# Point defects in crystals that contain oxygen: computed maximum gap near the Fermi level and maximum atomic spin moment

Below you will find maximum gap near the Fermi level and maximum atomic spin moment of 10 point defects in crystals that contain oxygen. The numbers come from r2SCANh calculations run in VASP. The geometries were taken as relaxed with r2SCAN, a different method from the one used for these results.

| crystal | crystal structure | defect | max. gap near the Fermi level (eV) | max. spin moment of an atom (μB) |
|---|---|---|---|---|
| K2Al2Sb2O7 | P-3m1 | Si-doped, cell of 26 atoms | 2.79 | 0.238 |
| ZrHf3O8 | Amm2 | Nb-doped, cell of 24 atoms | 3.26 | 0.778 |
| NiO | rock salt | C-doped, cell of 32 atoms | 1.07 | 1.733 |
| LiIO3 | P6_3 | W-doped, cell of 30 atoms | 4.00 | 0.263 |
| TaInO4 | P2/c | 6.25% P | 1.77 | 0.340 |
| CaWO4 | I4_1/a | V-doped, cell of 24 atoms | 3.95 | 0.246 |
| Na2BiSbO4 | C2 | N-doped, cell of 32 atoms | 1.37 | 0.287 |
| ScGa2InO6 | R3 | Ga vacancy (site 2 of 2), cell of 39 atoms | 2.69 | 0.574 |
| In2Si2O7 | C2/m | Pb-doped, cell of 33 atoms | 2.33 | 0.290 |
| Li2O | R-3m | 12.5% N, +2% biaxial strain in the (111) plane | 4.22 | 0.576 |

Li2O with 12.5% N comes out on top for maximum gap near the Fermi level with 4.22 eV, while C-doped NiO sits at the bottom with 1.07 eV. Knowing the maximum atomic spin moment of a crystal here tells you little about its maximum gap near the Fermi level.